### Results for crystals of space group Imm2: volume per atom and density

The following table gives the volume per atom and density of 9 crystals of space group Imm2, as calculated in UPET 0.3.1 with PET-MAD-S 1.6. The mean atomic mass in the table is not a result of the calculations. It follows directly from the formula.

```
crystal	volume per atom (Å³)	density (g/cm³)	mean atomic mass (u)
NbAlO4	16.60	3.07	30.65
AlIn2Sb3	33.03	5.21	103.65
Al3SbN2	14.38	4.44	38.45
Cd2HgTe2S	31.88	6.19	118.78
Si4SnC5	11.38	4.25	29.11
GaIn2Bi3	36.20	7.08	154.38
In4Cu4Se7S	24.12	5.59	81.15
Cu2GeTe3	26.88	6.00	97.09
Cd5SeS4	26.01	4.91	76.93
```

In most cases, a larger volume per atom goes together with a higher mean atomic mass. Compare NbAlO4 and Al3SbN2: the volume per atom is larger for NbAlO4 (16.60 Å³ as opposed to 14.38 Å³), yet the mean atomic mass of NbAlO4 is lower, at 30.65 u against 38.45 u. At the upper end of the volume per atom values is GaIn2Bi3, with 36.20 Å³. At the lower end is Si4SnC5, with 11.38 Å³.